# A look at crystals that contain nitrogen through their minimum direct gaps

Using ABINIT and the G0W0@PBE method, we computed the minimum direct gaps for 12 crystals that contain nitrogen, and the table gathers them in one place. Before these calculations, each structure was relaxed with another method, PBEsol. Unlike the other columns, the mean atomic mass requires no calculation of the crystal. The formula alone fixes it.

```json
[
  {"crystal": "BN (wurtzite)", "minimum direct gap (eV)": 10.3, "mean atomic mass (u)": 12},
  {"crystal": "BN (zinc blende)", "minimum direct gap (eV)": 11.0, "mean atomic mass (u)": 12},
  {"crystal": "Al2BN3 (P3m1)", "minimum direct gap (eV)": 5.5, "mean atomic mass (u)": 18},
  {"crystal": "MgSiN2 (P3m1)", "minimum direct gap (eV)": 2.9, "mean atomic mass (u)": 20},
  {"crystal": "AlN (WC type)", "minimum direct gap (eV)": 2.5, "mean atomic mass (u)": 20},
  {"crystal": "ScAlN2 (P-4m2)", "minimum direct gap (eV)": 4.2, "mean atomic mass (u)": 25},
  {"crystal": "GaBPN (P3m1)", "minimum direct gap (eV)": 1.5, "mean atomic mass (u)": 31},
  {"crystal": "Sc2GaN3 (P3m1)", "minimum direct gap (eV)": 3.2, "mean atomic mass (u)": 34},
  {"crystal": "YAlN2 (P4/mmm)", "minimum direct gap (eV)": 0.8, "mean atomic mass (u)": 36},
  {"crystal": "InAlN2 (P-4m2)", "minimum direct gap (eV)": 2.0, "mean atomic mass (u)": 42},
  {"crystal": "YGaN2 (P-4m2)", "minimum direct gap (eV)": 2.5, "mean atomic mass (u)": 47},
  {"crystal": "CsLiSnN2 (P-4m2)", "minimum direct gap (eV)": 1.4, "mean atomic mass (u)": 57}
]
```

Of all the crystals in the table, BN (zinc blende) has the largest minimum direct gap, at 11.0 eV, and YAlN2 has the smallest, at 0.8 eV. On the whole, the minimum direct gap and the mean atomic mass move in opposite directions: where the minimum direct gap is larger, the mean atomic mass is usually lower. One exception is Sc2GaN3. Its minimum direct gap of 3.2 eV is larger than the 2.5 eV of AlN, but its mean atomic mass, at 34 u, is higher than that of AlN, at 20 u. On average, the minimum direct gap is 7.1 eV for the 4 crystals that contain boron and 2.4 eV for the remaining ones.